Density and volume per atom across a set of crystals with the rock-salt structure

Using the unnamed code with PBE, I calculated the density and volume per atom of 11 crystals with the rock-salt structure, as listed below.

\begin{tabular}{lrr}
\hline
crystal & density (g/cm³) & volume per atom (Å³) \\
\hline
MoGe & 8.23 & 17.00 \\
ReP & 12.16 & 14.83 \\
GeSn & 6.51 & 24.42 \\
InP & 5.69 & 21.26 \\
IrSe & 12.90 & 17.45 \\
ZnBr & 4.83 & 24.99 \\
RbH & 2.61 & 27.50 \\
PtAs & 12.49 & 17.95 \\
CdH & 6.71 & 14.03 \\
AlAs & 4.55 & 18.58 \\
ZnSe & 6.20 & 19.33 \\
\hline
\end{tabular}

RbH had the largest volume per atom in the table (27.50 Å³), and CdH had the smallest volume per atom (14.03 Å³). The density and the volume per atom tended to move in opposite directions: where the density was higher, the volume per atom was mostly smaller. One exception was GeSn: its density was higher than that of AlAs (6.51 g/cm³ against 4.55 g/cm³), yet its volume per atom was larger (24.42 Å³ against 18.58 Å³). AlAs had the smaller volume per atom, yet GeSn was denser. The reason was the heavier atoms of GeSn, with a mean mass of 96 u compared with 51 u, since density is the mean atomic mass divided by the volume per atom.